## Crystals of space group Pmma: formation energy and volume per atom

Calculated with PBEsol in VASP 6.6.1: formation energy and volume per atom of 10 crystals of space group Pmma.

```
crystal    formation energy (eV/atom)  volume per atom (Å³)
CrWO6                          -1.785                13.630
ScInN2                         -0.902                13.926
NbPt                           -0.672                15.870
CaZrIr4                        -0.565                17.075
InCu3O2                        -0.403                15.197
IrW                            -0.317                14.747
PtSi                           -0.305                14.255
CdAu                           -0.180                18.243
SrCa                            0.015                46.255
Ti2TaVMo2                       0.094                15.983
```

The table shows a tendency: a higher formation energy goes mostly with a larger volume per atom. PtSi and NbPt go against this. PtSi has the higher formation energy (-0.305 eV/atom against -0.672 eV/atom), yet its volume per atom is smaller: 14.255 Å³ against 15.870 Å³. SrCa has the largest volume per atom in the table, 46.255 Å³. CrWO6 has the smallest, 13.630 Å³.